Ionisation energy, band gap and electron affinity for a set of films that contain phosphorus

The table lists the ionisation energy, band gap and electron affinity of 8 films that contain phosphorus. All values were calculated with PBE+D3(BJ) in CP2K. Structure relaxation was done with PBEsol prior to the calculations listed here.

| crystal | crystal structure | film | ionisation energy (eV) | band gap (eV) | electron affinity (eV) |
|---|---|---|---|---|---|
| BP(110) | zinc blende | 6.4 Å | 5.823 | 0.7 | 5.153 |
| AlGa2P3(100) | I-4m2 | 3.9 Å | 5.772 | 2.0 | 3.728 |
| AlGa4AsP4(100) | Imm2 | 7.8 Å | 5.399 | 1.2 | 4.222 |
| ZnSiP2(11-20) | P3m1 | 7.5 Å | 5.184 | 0.5 | 4.695 |
| Ga3AsP2(010) | Cm | 17.5 Å | 5.148 | 1.0 | 4.138 |
| Ga3In2As4P(100) | I-4m2 | 4.1 Å | 5.101 | 1.3 | 3.829 |
| In2SbP(11-20) | R3m | 6.6 Å | 4.823 | 0.3 | 4.528 |
| GaInP2(110) | Pmn2_1 | 7.1 Å | 4.383 | 1.0 | 3.376 |

Sorting by electron affinity roughly reverses the order by band gap. Crystals with a larger electron affinity mostly have a smaller band gap. One exception is BP(110). It has a larger electron affinity than In2SbP(11-20) (5.153 eV against 4.528 eV), but its band gap is larger (0.7 eV against 0.3 eV). The largest band gap belongs to AlGa2P3(100) (2.0 eV). The smallest band gap belongs to In2SbP(11-20) (0.3 eV).